## Crystals that contain mercury: Young's modulus and maximum zone-centre phonon frequency without LO shift

The table lists Young's modulus and maximum zone-centre phonon frequency without LO shift for 9 crystals that contain mercury, calculated with PET-OMat-S in UPET.

| crystal | structure | Young's modulus (GPa) | max. phonon at Γ, no LO shift (cm⁻¹) |
|---|---|---|---|
| Hg3As2 | Pn-3m | 6 | 121.90 |
| KCo2Hg9 | P6/mmm | 30 | 198.03 |
| Hg6Te5S | Cm | 34 | 213.78 |
| Mg5Hg | P2/m | 41 | 253.52 |
| Zn2Cd3HgS6 | Cm | 55 | 297.29 |
| Mg2HgSeS2 | P3m1 | 45 | 352.44 |
| MgCu3HgS5 | R3m | 42 | 365.35 |
| BeHg2Te3 | Imm2 | 46 | 425.13 |
| MgBe3HgS5 | R3m | 91 | 629.78 |

A higher Young's modulus generally goes with a higher maximum zone-centre phonon frequency without LO shift in this set. Against this tendency, Zn2Cd3HgS6 has a higher Young's modulus than MgCu3HgS5 (55 GPa against 42 GPa) and still a lower maximum zone-centre phonon frequency without LO shift (297.29 cm⁻¹ against 365.35 cm⁻¹). The 5 crystals that contain sulfur have a mean Young's modulus of 53 GPa, the others one of 31 GPa.